The table covers 9 films with (11-20) faces. Each row gives ionisation energy and minimum direct gap as calculated with r2SCAN+SOC, using the unnamed code. These values use structures that I first relax with r2SCAN.

```
crystal           crystal structure             film  ionisation energy (eV)  minimum direct gap (eV)
BaHfAs2(11-20)                 R-3m            8.0 Å                     3.5                      0.5
Sr2Au2AsP(11-20)              P-6m2            8.8 Å                     3.8                      0.7
SrCuAs(11-20)              P6_3/mmc            8.4 Å                     3.5                      0.8
InCdSbS(11-20)                  R3m           11.0 Å                     5.1                      1.1
CuGeAsSe(11-20)                 R3m            3.9 Å                     5.3                      1.1
HgGeS(11-20)                   P3m1            5.3 Å                     5.6                      1.4
Ge3Sn(11-20)                   P3m1  8.3 Å, H-capped                     4.7                      1.4
CuSiAsS(11-20)                  R3m            3.8 Å                     5.5                      1.5
InP(11-20)                 wurtzite           10.4 Å                     5.5                      1.7
```

The minimum direct gap ranges from 0.5 eV for BaHfAs2(11-20) up to 1.7 eV for InP(11-20). The ionisation energy and the minimum direct gap mostly go together. A higher ionisation energy usually comes with a larger minimum direct gap.

Compare CuGeAsSe(11-20) with Ge3Sn(11-20). The ionisation energy is 5.3 eV for CuGeAsSe(11-20) and 4.7 eV for Ge3Sn(11-20). The minimum direct gap is 1.1 eV and 1.4 eV. So CuGeAsSe(11-20) has the higher ionisation energy and yet the smaller minimum direct gap. The crystals that contain arsenic (5 of them) have a mean minimum direct gap of 0.9 eV, the others one of 1.4 eV.